Calculations with rev-vdW-DF2 in Quantum ESPRESSO were carried out for 9 crystals of space group P-6m2, and the resulting mean nearest-neighbour distances are tabulated below. No calculation is needed for the mean atomic mass, which is determined by the formula of each crystal.

```
crystal	mean atomic mass (u)	mean nearest-neighbour distance (Å)
ScBN2	20.9	1.83
InB3P2N2	29.7	1.87
GeSiC2	31.2	1.83
BSbN2	40.1	1.97
TiAlGeN	40.4	2.36
HfWS4	81.8	2.49
Ta3ReS8	82.1	2.45
TiWSe4	91.3	2.55
CdSiTe2	98.9	2.70
```

The mean atomic mass and the mean nearest-neighbour distance are seen to rise together in most cases, so that crystals with a higher mean atomic mass tend to show a larger mean nearest-neighbour distance. An exception to this is found in GeSiC2 and InB3P2N2. The mean atomic mass of GeSiC2 is higher (31.2 u against 29.7 u), yet its mean nearest-neighbour distance is smaller, at 1.83 Å compared with 1.87 Å.